**Minimum direct gap and formation energy for a set of crystals that contain lithium**

Below you will find 9 crystals that contain lithium, together with their minimum direct gap and formation energy. These numbers were calculated using Quantum ESPRESSO and PBEsol.

<table>
<tr><th>crystal</th><th>minimum direct gap (eV)</th><th>formation energy (eV/atom)</th></tr>
<tr><td>CaLiAlF6 (P312)</td><td>7.9</td><td>-3.594</td></tr>
<tr><td>LiGaTe2 (I-42d)</td><td>1.7</td><td>-0.574</td></tr>
<tr><td>Li2BeSiO4 (Pc)</td><td>6.3</td><td>-2.698</td></tr>
<tr><td>LiAlTe2 (I-42d)</td><td>2.2</td><td>-0.660</td></tr>
<tr><td>LiVO3 (C2/c)</td><td>3.2</td><td>-2.398</td></tr>
<tr><td>Na2LiCuSe2 (P-6m2)</td><td>0.3</td><td>-0.838</td></tr>
<tr><td>Li3SbO3 (I-43m)</td><td>3.0</td><td>-1.794</td></tr>
<tr><td>Li2Co3BiO8 (R-3m)</td><td>0.7</td><td>-1.320</td></tr>
<tr><td>Na3LiBr4 (P-43m)</td><td>4.2</td><td>-1.601</td></tr>
</table>

The highest formation energy in this table is that of LiGaTe2, -0.574 eV/atom, while the lowest is that of CaLiAlF6, -3.594 eV/atom. In most cases, a crystal whose minimum direct gap is larger has a lower formation energy. Compare LiGaTe2 with Na2LiCuSe2. Although LiGaTe2 has the larger minimum direct gap of the two (1.7 eV and 0.3 eV), its formation energy of -0.574 eV/atom is higher than the -0.838 eV/atom of Na2LiCuSe2.